### Crystals of space group R3m compared by estimated Vickers hardness, longitudinal speed of sound and lattice thermal conductivity at 300 K

Here we compare 17 crystals of space group R3m. For each one the table gives the estimated Vickers hardness, longitudinal speed of sound and lattice thermal conductivity at 300 K. The values come from PBEsol calculations in VASP 6.6.1.

| crystal | estimated Vickers hardness (GPa) | longitudinal speed of sound (km/s) | lattice thermal conductivity at 300 K (W/(m K)) |
|---|---|---|---|
| Al4Sb3P | 4.68 | 5.1 | 19.5 |
| Al4As3P | 6.17 | 6.2 | 46.6 |
| AlIn4As5 | 4.25 | 4.3 | 15.3 |
| Ga5Sb3P2 | 5.50 | 4.6 | 15.0 |
| InAlSb2 | 3.69 | 4.0 | 13.3 |
| AlInP2 | 5.74 | 5.8 | 35.4 |
| Al3In2As2P3 | 5.56 | 5.6 | 17.9 |
| Ga3In2As2P3 | 5.80 | 5.0 | 15.3 |
| Al4Sb3As | 4.59 | 4.9 | 26.1 |
| Al5Sb3P2 | 5.02 | 5.4 | 19.9 |
| AlIn4Sb5 | 3.27 | 3.7 | 9.3 |
| Al2GaIn2P5 | 6.08 | 5.9 | 27.9 |
| GaInN2 | 10.60 | 6.1 | 71.1 |
| AlInAs2 | 4.84 | 4.7 | 19.8 |
| AlGa2In2P5 | 6.23 | 5.6 | 28.2 |
| Al2GaIn2Sb5 | 3.70 | 4.0 | 10.7 |
| AlGa2In2Sb5 | 3.67 | 3.9 | 10.0 |

The lattice thermal conductivity at 300 K ranges from 9.3 W/(m K) for AlIn4Sb5 to 71.1 W/(m K) for GaInN2. Crystals with a higher longitudinal speed of sound mostly have a higher lattice thermal conductivity at 300 K as well. Al4Sb3As has a longitudinal speed of sound of 4.9 km/s and a lattice thermal conductivity at 300 K of 26.1 W/(m K). Al3In2As2P3 has a higher longitudinal speed of sound, 5.6 km/s. Its lattice thermal conductivity at 300 K, 17.9 W/(m K), is nonetheless lower. This pair goes against the trend. The mean lattice thermal conductivity at 300 K is 15.5 W/(m K) for the 8 crystals that contain antimony and 30.8 W/(m K) for all others.